This report covers 17 crystals that contain bismuth. Their minimum direct gaps were obtained from LDA calculations carried out with FLEUR MaX-R8.1. The crystal structures were relaxed beforehand with PBEsol, a different method from the one used for these values. The mean atomic mass is included for reference and is simply worked out from the formula of each crystal.

```
crystal               minimum direct gap (eV)  mean atomic mass (u)
SrBi2O6 (P-31m)                           1.5                    67
Ca3Bi2 (P-3m1)                            0.3                   108
AgBiF4 (Cmmm)                             1.4                    65
NbBiO4 (Cmmm)                             1.3                    61
ScBiO3 (P6_3/mmc)                         1.7                    60
Bi4PBrO4 (C2/m)                           0.2                   101
Rb2CuBiCl6 (Fm-3m)                        1.8                    66
LaSc2BiO6 (I-42m)                         2.2                    53
TlBiTe2 (R-3m)                            0.2                   167
AgBiO2 (P6_3/mmc)                         1.6                    87
Sr2TaBiO6 (R-3)                           2.3                    66
SrMg2Bi2 (P-3m1)                          0.5                   111
NaLaMg4Bi4 (P2/m)                         0.5                   110
LaBi2ClO4 (P4/mmm)                        1.5                    82
YNiBi (half-Heusler)                      0.7                   119
Bi2SeO2 (I4/mmm)                          1.4                   106
Ba2BiSbO6 (R-3)                           2.7                    70
```

The 10 crystals that contain oxygen have a mean minimum direct gap of 1.6 eV, the others one of 0.8 eV. Most crystals with a larger minimum direct gap show a lower mean atomic mass, but this holds as a tendency rather than a rule. An example that breaks the trend is AgBiO2, which has a larger minimum direct gap than NbBiO4 (1.6 eV and 1.3 eV) but a mean atomic mass that is higher (87 u and 61 u).